The table covers 16 point defects in crystals that contain antimony. Its columns give the maximum gap near the Fermi level, maximum shift of a host atom, defect formation energy and outward shift of the neighbours. Every value comes from a calculation with PBEsol in VASP 6.6.1.

```
crystal     crystal structure                                                                         defect  max. gap near the Fermi level (eV)  max. shift of a host atom (Å)  defect formation energy (eV)  mean outward shift of neighbours (Å)
LiSbSe2                  R-3m                                                   Se vacancy, cell of 27 atoms                                0.67                           0.23                           1.8                                 -0.02
BaSb2O6                 P-31m                                                   Sb vacancy, cell of 26 atoms                                2.23                           0.28                          13.5                                  0.19
Al4SbAs2P                 I-4                                             Sb-on-P antisite, cell of 32 atoms                                0.91                           0.20                           1.1                                  0.20
Sb3AsSe3                  R3m                                            Sb-on-Se antisite, cell of 28 atoms                                0.24                           0.30                           1.0                                  0.09
Al5GaSb6                   Pm                              Ga-on-Al antisite (site 3 of 5), cell of 24 atoms                                0.59                           0.01                           0.0                                 -0.01
BiSbTe3                     –                                     Bi-on-Sb antisite, sheet, cell of 20 atoms                                0.85                           0.09                          -0.2                                  0.06
TaFeSb           half-Heusler                                            Sb-on-Fe antisite, cell of 24 atoms                                0.36                           0.25                           8.8                                  0.21
Al4Sb3P                 P-42m      P-on-Al antisite, −1% biaxial strain in the (001) plane, cell of 32 atoms                                0.35                           0.22                           1.7                                  0.05
Al4SbP3                    Cm                                     Al vacancy (site 4 of 4), cell of 31 atoms                                0.66                           0.22                           4.3                                 -0.11
Sb4Te3Se2S                  –                              Se vacancy (3-fold site), sheet, cell of 19 atoms                                0.30                           0.12                           1.4                                 -0.03
Al2GaInSb4              I-42m                                            In-on-Al antisite, cell of 32 atoms                                0.53                           0.11                           0.1                                  0.11
Li6BiSb                  R-3m  Bi-on-Sb antisite, −0.5% biaxial strain in the (0001) plane, cell of 32 atoms                                0.40                           0.03                           0.4                                  0.03
Al2InSb3                I-4m2                                                   In vacancy, cell of 29 atoms                                0.64                           0.50                           2.3                                 -0.47
GeBiSbTe4                   –                             Te vacancy (next to 3 Ge), sheet, cell of 27 atoms                                0.59                           0.20                           1.8                                  0.16
InAlSb2                 P-4m2                                                   In vacancy, cell of 31 atoms                                0.25                           0.47                           2.4                                 -0.41
Ta3SbO10                   Pm                                     O vacancy (site 6 of 10), cell of 27 atoms                                2.06                           1.00                           3.9                                 -0.30
```

Where the defect formation energy is higher, the maximum shift of a host atom is mostly larger too. The Al vacancy in Al4SbP3 is an exception. Its defect formation energy is higher than that of the Sb-on-Se antisite in Sb3AsSe3, 4.3 eV against 1.0 eV. Yet its maximum shift of a host atom is smaller, 0.22 Å against 0.30 Å. Another counterexample is the Sb-on-Fe antisite in TaFeSb compared with the In vacancy in Al2InSb3. The Sb-on-Fe antisite in TaFeSb has the higher defect formation energy (8.8 eV vs. 2.3 eV). Its maximum shift of a host atom is smaller (0.25 Å vs. 0.50 Å). The Sb vacancy in BaSb2O6 has the highest defect formation energy in the table, at 13.5 eV. The Bi-on-Sb antisite in BiSbTe3 has the lowest, at -0.2 eV. Each defect is neutral. Its energy assumes that atoms go to or come from the pure elements.